We used GPAW with PBEsol to calculate the surface energy and work function of 17 films that contain tantalum, and the table summarizes what came out.

```
crystal,crystal structure,film,surface energy (J/m²),work function (eV)
TaNbN2(100),Imm2,7.2 Å,3.6,4.80
TaNb(010),Cmmm,13.9 Å,2.4,4.71
TiTaSi4(010),Amm2,7.1 Å,2.0,4.71
TaNbC2(10-10),P-3m1,16.2 Å,2.3,4.68
TaNbCS(010),Imm2,7.9 Å,2.6,4.60
HfTa3(010),Cmmm,4.7 Å,2.3,4.58
TaNbSb2(100),Imm2,9.2 Å,2.0,4.55
TiTaAl2(110),Pmmm,6.9 Å,2.0,4.52
Ta3NbN4(100),Imm2,4.4 Å,3.5,4.13
TaMoN2(11-20),P3m1,7.7 Å,1.4,4.01
Ta2C(10-10),CdI2 type,5.4 Å,3.8,3.76
ZrTa2(100),I4/mmm,6.7 Å,2.3,3.74
Ta3Nb2C5(010),Immm,6.7 Å,1.8,3.55
TiTaSi2(11-20),P-6m2,5.8 Å,2.1,3.54
TiTaC(11-20),R3m,4.6 Å,3.4,3.48
ZrTaC2(10-10),R-3m,3.7 Å,3.1,3.24
BaTaS3(10-10),P6_3/mmc,11.8 Å,0.3,3.03
```

Ta2C(10-10) stands out with the highest surface energy, 3.8 J/m², whereas the lowest value, 0.3 J/m², is found for BaTaS3(10-10). We see no clear connection between the work function and the surface energy among these crystals. Ta2C(10-10) and ZrTa2(100) have nearly the same work function (3.76 eV and 3.74 eV), yet their surface energy differs clearly, 3.8 J/m² against 2.3 J/m².